Below, the density of states near the Fermi level, change in volume per atom and distance to the site's neighbours of 15 point defects in crystals that contain antimony are shown. These values were obtained from PBEsol calculations in the unnamed plane-wave code.

```
crystal      crystal structure                      defect  DOS within 0.4 eV of the Fermi level (states/eV per atom)  change in volume (%)  mean distance to neighbours (Å)
MnRu2Sb                Heusler  Cr-doped, cell of 32 atoms                                                        0.5                   0.1                             2.64
CuSn2Sb3                    Cc  Bi-doped, cell of 36 atoms                                                        0.2                   0.8                             2.99
Sb                        R-3m  Ni-doped, cell of 32 atoms                                                        0.4                  −3.7                             2.66
Mg6CuSb                   Amm2                    8.33% Cd                                                        0.3                  −1.9                             3.06
InSb                      Cmcm  Hf-doped, cell of 24 atoms                                                        0.4                  −1.8                             3.10
Ag3AuPb3Sb                Pmm2  Bi-doped, cell of 32 atoms                                                        0.4                   0.2                             3.52
ScPd6Sb                 P4/mmm  Ge-doped, cell of 32 atoms                                                        0.4                  −1.0                             2.77
In3Sb2P                   P3m1                    5.56% Ge                                                        0.1                  −0.9                             2.60
Ga6InSb5As2                R3m                      20% Se                                                        0.1                  −1.0                             2.55
Ga4In2Sb3P3               Pmm2  Mg-doped, cell of 24 atoms                                                        0.1                   0.0                             2.71
NaFe4Sb12                 Im-3                    12.5% Ni                                                        0.7                  −0.2                             2.56
Ga4Sb3As                 P-43m  Si-doped, cell of 32 atoms                                                        0.1                  −0.5                             2.42
Zn2Ni2SbAs                P4mm  Ga-doped, cell of 24 atoms                                                        0.4                  −0.4                             2.66
AlIn2Sb2As                P3m1                    5.56% Si                                                        0.1                  −0.6                             2.61
Ga5Sb4As                   R3m                      25% Te                                                        0.3                   3.5                             2.72
```

At the top of the range in change in volume per atom stands Ga5Sb4As with 25% Te, with 3.5 %. At the bottom stands Ni-doped Sb, with −3.7 %. For these crystals, the distance to the site's neighbours cannot be told from the change in volume per atom. No clear relation is found. The crystals that contain gallium number 4. A mean change in volume per atom of 0.5 % is found for them, against −0.9 % for the rest.